Calculated basal-plane phonon-limited resistivity at 300 K and maximum zone-centre phonon frequency without LO shift of crystals that contain tantalum

The table lists the basal-plane phonon-limited resistivity at 300 K and maximum zone-centre phonon frequency without LO shift of 13 crystals that contain tantalum, calculated with PBEsol in the unnamed plane-wave code.

```
crystal,basal-plane phonon-limited resistivity at 300 K (μΩ cm),"max. phonon at Γ, no LO shift (cm⁻¹)"
TaAl5CuW (P4/mmm),61.4,377.99
TiTaVN3 (P-6),32.3,713.31
TaVC2 (R-3m),30.1,717.60
Ta2Nb4C3 (P-3m1),27.4,647.31
HfTaNb2C4 (I-4m2),18.2,650.95
TaNbVC2 (R3m),17.7,670.54
ZrTa2C3 (P-3m1),17.6,661.69
TaAl2Rh (P4/mmm),15.1,361.71
Zr2TaSi2 (P4/mbm),13.8,440.39
TaAl3Ni2 (P4/mmm),13.7,358.17
TaRhRu2 (P4/mmm),10.9,218.41
Ta3Mo2 (R-3m),8.9,236.36
TaMo2 (P4/mmm),4.4,258.41
```

As a tendency, the maximum zone-centre phonon frequency without LO shift is higher where the basal-plane phonon-limited resistivity at 300 K is higher. An exception: TaAl5CuW has a higher basal-plane phonon-limited resistivity at 300 K than TaNbVC2 (61.4 μΩ cm against 17.7 μΩ cm), and still its maximum zone-centre phonon frequency without LO shift of 377.99 cm⁻¹ is lower than that of TaNbVC2, 670.54 cm⁻¹. The maximum zone-centre phonon frequency without LO shift ranges from 218.41 cm⁻¹ for TaRhRu2 to 717.60 cm⁻¹ for TaVC2.